Here you will find 6 point defects in crystals that contain antimony with their distance to the site's neighbours, maximum gap near the Fermi level and change in volume per atom, each value calculated using PBEsol as implemented in VASP.

```
crystal,crystal structure,defect,mean distance to neighbours (Å),max. gap near the Fermi level (eV),change in volume (%)
Al3SbAs2,P3m1,"Si-doped, cell of 24 atoms",2.4277,0.41,-2.4
Na2Mg2SbAs,Pmma,"Ge-doped, cell of 24 atoms",3.0040,0.81,-1.9
InAlSb2,P-4m2,"Ge-doped, cell of 32 atoms",2.5508,0.49,-1.4
Mg3SbAs,Pm,"S-doped, cell of 30 atoms",2.8293,0.39,-0.5
LiZnSb,half-Heusler,"Sn-doped, cell of 24 atoms",2.6856,0.54,-0.3
Al2SbAs,C222,"Ga-doped, cell of 24 atoms",2.5601,0.95,-0.1
```

In this table the distance to the site's neighbours and the change in volume per atom show no clear relation to each other.